Data on density, Fermi velocity and volume per atom for crystals of three elements

For 8 crystals of three elements, the density, Fermi velocity and volume per atom were calculated with PBEsol using VASP and are given below.

| crystal | density (g/cm³) | mean Fermi velocity (×10⁵ m/s) | volume per atom (Å³) |
|---|---|---|---|
| CuPtW2 (Pmm2) | 18.02 | 3.97 | 14.426 |
| CoNi2Pt (Pmmm) | 13.17 | 2.58 | 11.708 |
| Co2NiAg (I4/mmm) | 9.86 | 2.54 | 11.974 |
| NbNiCu2 (F-43m) | 9.07 | 2.51 | 12.751 |
| ZnAlAu (half-Heusler) | 8.94 | 12.02 | 17.921 |
| NbMoAs2 (P-6m2) | 8.61 | 3.81 | 16.326 |
| TiWSi2 (Imm2) | 8.29 | 5.24 | 14.425 |
| MgTiPd2 (P4/mmm) | 7.54 | 3.17 | 15.683 |

ZnAlAu has the highest Fermi velocity in the table at 12.02 ×10⁵ m/s, while NbNiCu2 has the lowest at 2.51 ×10⁵ m/s. In most cases, the Fermi velocity is higher where the volume per atom is larger. Compared with CoNi2Pt, NbNiCu2 has a larger volume per atom, 12.751 Å³ against 11.708 Å³, and nevertheless a lower Fermi velocity, 2.51 ×10⁵ m/s against 2.58 ×10⁵ m/s. A mean Fermi velocity of 2.54 ×10⁵ m/s is found for the 3 crystals that contain nickel, against 5.64 ×10⁵ m/s for all others.